For 8 crystals of four elements, we worked out the effective electron mass and effective hole mass. The method was r2SCAN+D3(BJ), and the program was GPAW 26.7.0. The table shows the values. The relaxation of the structures was done beforehand, with PBE+D3(BJ). We did not calculate the mean atomic mass. It comes directly from the formula of each crystal.

```
crystal             mean atomic mass (u)  electron mass (mₑ)  hole mass (mₑ)
In4TeSe2S (P3m1)                   97.11               0.104           0.203
BiSbTeSe2 (R3m)                   123.26               0.144           0.120
Ga4TeSe2S (P3m1)                   74.56               0.154           0.281
Si3Ge3As2P4 (Cm)                   47.99               0.304           0.321
Al4TeSe2S (P3m1)                   53.19               0.473           0.318
K2CaH2Cl2 (P4/mmm)                 27.31               0.826           1.747
SbAsI3Cl3 (P3)                     85.47               1.232           1.477
LiSe2ClO2 (Imm2)                   38.72               1.604           1.119
```

- Of all the crystals, LiSe2ClO2 has the largest effective electron mass (1.604 mₑ). In4TeSe2S has the smallest effective electron mass (0.104 mₑ).
- There is a trend in the table. Crystals with a larger effective hole mass tend to have a larger effective electron mass.
- The trend does not hold for K2CaH2Cl2 and LiSe2ClO2. K2CaH2Cl2 has an effective hole mass of 1.747 mₑ and LiSe2ClO2 one of 1.119 mₑ. Still, the effective electron mass of K2CaH2Cl2 is smaller: 0.826 mₑ against 1.604 mₑ.
- In the series Al4TeSe2S 0.473 mₑ, Ga4TeSe2S 0.154 mₑ, In4TeSe2S 0.104 mₑ, one element moves down its group. The effective electron mass goes down every time.
- Of the crystals in the table, 3 contain chlorine. On average, their effective electron mass is 1.221 mₑ. For the remaining ones it is 0.236 mₑ.